## Point defects in crystals that contain silicon: density of states near the Fermi level, defect formation energy and maximum shift of a host atom

Calculations with rev-vdW-DF2 in CP2K 2026.2 gave the density of states near the Fermi level, defect formation energy and maximum shift of a host atom of 6 point defects in crystals that contain silicon. The table below shows the results.

```
crystal,crystal structure,defect,DOS within 0.4 eV of the Fermi level (states/eV per atom),defect formation energy (eV),max. shift of a host atom (Å)
W4Si5Ge3,Amm2,"Si-on-W antisite (next to 2 Ge and 8 Si), cell of 24 atoms",0.29,4.20,0.2
Si5Ge2SnC4,Cm,"Si interstitial, cell of 25 atoms",0.15,3.26,1.3
NbW2Si5Ge,Cm,"Si vacancy (site 5 of 5), cell of 26 atoms",0.36,2.76,0.1
Si2Ge5C,P3m1,"Ge vacancy (site 3 of 5), cell of 31 atoms",0.18,2.38,0.5
PdPtSi2,P2_1/m,"Pd vacancy, cell of 31 atoms",0.26,1.65,0.3
SiGeSn2,P3m1,"Ge vacancy (next to 4 Si), cell of 31 atoms",0.24,1.46,2.4
```

Most crystals with a larger maximum shift of a host atom show a lower density of states near the Fermi level. The tendency does not hold for the Ge vacancy in SiGeSn2 and the Si interstitial in Si5Ge2SnC4. The maximum shift of a host atom of the Ge vacancy in SiGeSn2 is larger: 2.4 Å against 1.3 Å. But its density of states near the Fermi level is higher: 0.24 states/eV per atom against 0.15 states/eV per atom. Among these crystals, the maximum shift of a host atom is largest for the Ge vacancy in SiGeSn2 and smallest for the Si vacancy in NbW2Si5Ge. The values are 2.4 Å and 0.1 Å.

The energies refer to neutral defects, with atoms exchanged with the pure elements.